Below are 16 crystals that contain vanadium. The columns give their net spin moments per atom. These values come from r2SCAN calculations in GPAW 26.7.0. Unlike the other values, the mean atomic mass is not computed. It comes from the formula alone.

| crystal | net moment per atom (μB) | mean atomic mass (u) |
|---|---|---|
| HfTiV2O8 (Cmm2) | 0.167 | 38.02 |
| HfTi2VO8 (C2/m) | 0.083 | 37.76 |
| TiVSi (half-Heusler) | 1.428 | 42.30 |
| TiVO4 (P2_1/c) | 0.167 | 27.13 |
| V2IrRuO6 (R3) | 0.300 | 49.12 |
| V2AlB2 (Cmmm) | 0.431 | 30.10 |
| HfVO4 (Pmc2_1) | 0.167 | 48.90 |
| NbVO4 (Cmmm) | 0.333 | 34.64 |
| HfTiV2O8 (Pm) | 0.167 | 38.02 |
| HfVO4 (Cmmm) | 0.167 | 48.90 |
| VWO4 (Pnc2) | 0.478 | 49.80 |
| TiV3O8 (Cm) | 0.250 | 27.39 |
| HfTi2VO8 (Cm) | 0.083 | 37.76 |
| Ti2NbVO8 (Cm) | 0.167 | 30.63 |
| VZnF5 (C2/c) | 0.286 | 30.19 |
| V2AlO4 (spinel) | 0.714 | 27.55 |

The mean atomic mass hardly differs between TiVO4 and V2AlO4. It is 27.13 u and 27.55 u. The net spin moment per atom is clearly different, at 0.167 μB and 0.714 μB. The mean atomic mass and the net spin moment per atom seem unrelated in this set. Split the table by whether the crystals contain oxygen. The 13 that do have a mean net spin moment per atom of 0.249 μB. The rest have 0.715 μB.